The table below lists the net spin moment per atom and density of states near the Fermi level of 8 crystals that contain titanium, calculated with PBEsol in SIESTA.

```
crystal,structure,net moment per atom (μB),DOS within 0.2 eV of the Fermi level (states/eV per atom)
SrTiFe2O6,R32,0.615,0.47
TiCo2Ni,P4/mmm,0.421,0.93
TiClF,P6_3/mmc,0.365,0.69
Sr2TiCrO6,P4/mmm,0.199,0.30
TiAlInP3,P3m1,0.159,0.45
TiTaO4,P-4m2,0.149,0.74
TiPt2,Cmmm,0.085,0.96
ZrTiMo2N4,P3m1,0.000,0.51
```

Sorting by density of states near the Fermi level does not bring the net spin moment per atom into any recognisable order. At 0.96 states/eV per atom, the density of states near the Fermi level of TiPt2 is the highest in the set. At the other end, Sr2TiCrO6 has a density of states near the Fermi level of 0.30 states/eV per atom. The 3 crystals that contain oxygen have a mean density of states near the Fermi level of 0.50 states/eV per atom, compared with 0.71 states/eV per atom for the rest.